**Densities for crystals of two elements**

For 9 crystals of two elements I ran PBE0 calculations in the unnamed plane-wave code. The table shows the resulting densities. The mean atomic mass isn't a calculated result. It follows directly from the formula.

```
crystal	structure	density (g/cm³)	mean atomic mass (u)
HgSe	wurtzite	7.885	140
ZnSe	wurtzite	5.185	72
HfO2	rutile	9.259	70
CdO	R3m	6.541	64
SnO2	I4_1/amd	6.169	50
ZnO	R3m	5.668	41
TiO2	rutile	4.296	27
TiO2	I4_1/amd	3.915	27
SiO2	Pa-3	4.591	20
```

As a rough trend, the entries with a higher density also have a higher mean atomic mass. I'd point to CdO and ZnSe as one exception. The density is 6.541 g/cm³ for CdO and 5.185 g/cm³ for ZnSe, while the mean atomic mass is 64 u for CdO and 72 u for ZnSe, so the mean atomic mass of CdO is lower despite its higher density. The density of ZnSe is lower than that of CdO despite its heavier atoms, simply because the volume per atom of ZnSe is 23.11 Å³, against 16.30 Å³ for CdO. I get the highest density for HfO2, 9.259 g/cm³, and the lowest density for TiO2 (I4_1/amd), 3.915 g/cm³.